Table of mean nearest-neighbour distance and band gap for a set of crystals of space group C2/m

Calculations with rev-vdW-DF2 in VASP 6.6.1 have now been completed for 7 crystals of space group C2/m, and the table presents the resulting mean nearest-neighbour distance and band gap.

| crystal | mean nearest-neighbour distance (Å) | band gap (eV) |
|---|---|---|
| ZrHfS4 | 2.546 | 0.79 |
| HfSn2S6 | 2.569 | 0.49 |
| MnSbS3 | 2.375 | 0.36 |
| Bi2TeSeS | 2.929 | 0.18 |
| PtMoS4 | 2.416 | 0.00 |
| MnSbSe3 | 2.528 | 0.00 |
| MnSbTe3 | 2.727 | 0.00 |

For these crystals, mean nearest-neighbour distance and band gap appear to vary independently of each other. ZrHfS4 and MnSbSe3 have nearly the same mean nearest-neighbour distance (2.546 Å and 2.528 Å) but clearly different values of band gap (0.79 eV and 0.00 eV).